The maximum shift of a host atom, maximum atomic spin moment and density of states near the Fermi level of 11 point defects in crystals that contain cobalt were calculated with PBEsol, using VASP, and are collected in the table.

```
crystal     crystal structure                                                                  defect  max. shift of a host atom (Å)  max. spin moment of an atom (μB)  DOS within 0.4 eV of the Fermi level (states/eV per atom)
HfCoSi                   Imm2  Hf vacancy, −0.75% biaxial strain in the (110) plane, cell of 23 atoms                           0.99                              0.00                                                       0.71
AlCoNiRu                F-43m                                            Al vacancy, cell of 31 atoms                           0.34                              1.06                                                       1.35
ZrCo2             cubic Laves                                     Co-on-Zr antisite, cell of 24 atoms                           0.22                              1.15                                                       1.35
AlCoCu                   P3m1                                            Co vacancy, cell of 26 atoms                           0.15                              0.98                                                       0.76
CoNi                   P4/mmm                                        O interstitial, cell of 33 atoms                           0.15                              1.66                                                       1.17
CoNiPt                   I4mm                                     Pt-on-Co antisite, cell of 27 atoms                           0.13                              1.83                                                       1.18
AlCo                     R-3m                                            Co vacancy, cell of 31 atoms                           0.10                              0.72                                                       0.90
FeCo2NiB4                Amm2                B vacancy (next to 2 B, 4 Co and 3 Ni), cell of 23 atoms                           0.05                              0.58                                                       0.67
Co2Ir               CdI2 type                                        H interstitial, cell of 28 atoms                           0.04                              1.64                                                       1.28
TiTaAl3Co3              P-4m2                                     Ti-on-Ta antisite, cell of 32 atoms                           0.03                              0.13                                                       1.03
CoNi3                  I4/mmm                       Co-on-Ni antisite (site 1 of 2), cell of 32 atoms                           0.01                              1.71                                                       1.30
```

The maximum atomic spin moment of the Pt-on-Co antisite in CoNiPt, 1.83 μB, is the largest maximum atomic spin moment in the set. At the other end lies the Hf vacancy in HfCoSi, with 0.00 μB. Across the table, density of states near the Fermi level and maximum atomic spin moment tend to increase together: crystals with a higher density of states near the Fermi level mostly have a larger maximum atomic spin moment. The Al vacancy in AlCoNiRu and the Pt-on-Co antisite in CoNiPt depart from this tendency. The Al vacancy in AlCoNiRu has the higher density of states near the Fermi level (1.35 states/eV per atom against 1.18 states/eV per atom), yet its maximum atomic spin moment (1.06 μB) is smaller than that of the Pt-on-Co antisite in CoNiPt (1.83 μB). Averaged over the 5 crystals that contain nickel, the maximum atomic spin moment is 1.37 μB. For the remaining crystals, the mean is 0.77 μB.